Computed mean nearest-neighbour distance and transverse speed of sound of selected crystals that contain phosphorus

Calculated values of mean nearest-neighbour distance and transverse speed of sound for 11 crystals that contain phosphorus follow. Method: GFN1-xTB. Program: tblite.

| crystal | structure | mean nearest-neighbour distance (Å) | transverse speed of sound (km/s) |
|---|---|---|---|
| In4As3P | Pmm2 | 2.61 | 1.7 |
| In3As2P | Pmm2 | 2.60 | 1.8 |
| In2AsP | C2 | 2.59 | 1.9 |
| Ga3InSbP3 | R3m | 2.47 | 2.5 |
| Al2Ga5As6P | R3m | 2.46 | 2.5 |
| Ga6SbAs2P3 | P3m1 | 2.47 | 2.5 |
| Al2Ga4SbAs3P2 | Cm | 2.44 | 2.6 |
| Al5Ga3As4P4 | Cm | 2.42 | 2.6 |
| InP | NiAs type | 2.74 | 2.6 |
| Al6As5P | P3m1 | 2.40 | 2.8 |
| Al3AsP2 | P-4m2 | 2.39 | 3.5 |

Where the mean nearest-neighbour distance is larger, the transverse speed of sound is usually lower. InP runs against this: its mean nearest-neighbour distance is larger than that of In2AsP (2.74 Å against 2.59 Å), yet its transverse speed of sound is higher (2.6 km/s against 1.9 km/s). Of all entries, Al3AsP2 shows the highest transverse speed of sound (3.5 km/s) and In4As3P the lowest transverse speed of sound (1.7 km/s).